Calculated maximum zone-centre phonon frequency without LO shift, longitudinal speed of sound, formation energy and band gap of crystals that contain gallium

The table lists the maximum zone-centre phonon frequency without LO shift, longitudinal speed of sound, formation energy and band gap of 10 crystals that contain gallium, calculated with PBEsol in Quantum ESPRESSO 7.5.

```
crystal,structure,"max. phonon at Γ, no LO shift (cm⁻¹)",longitudinal speed of sound (km/s),formation energy (eV/atom),band gap (eV)
Sc2GaN3,P-3m1,649.6,8.4,-1.439,0.72
Al2GaN3,I-4m2,767.3,9.1,-1.183,3.13
SrGaSnH,P3m1,1192.4,4.1,-0.515,0.44
AlGaB2N4,R3m,1170.7,10.0,-0.834,2.60
GaB2N3,Imm2,949.1,11.0,-0.912,2.77
Al2GaAs2N,I-4m2,460.0,5.9,-0.451,0.00
Zn2GaPN4,I-4,868.7,7.7,-0.563,2.45
AlGaInP3,Imm2,427.1,5.9,-0.381,1.41
GaInAsP,Pmm2,318.7,4.8,-0.252,0.25
Al3GaSb2As2,P-4m2,355.0,5.0,-0.249,0.76
```

A higher longitudinal speed of sound mostly goes with a larger band gap in this table. Sc2GaN3 has a higher longitudinal speed of sound than AlGaInP3, 8.4 km/s against 5.9 km/s. Its band gap is nevertheless smaller, 0.72 eV against 1.41 eV. For the 6 crystals that contain nitrogen, the mean longitudinal speed of sound is 8.7 km/s, against 5.0 km/s for the rest. The highest longitudinal speed of sound in the table belongs to GaB2N3, at 11.0 km/s, and the lowest to SrGaSnH, at 4.1 km/s.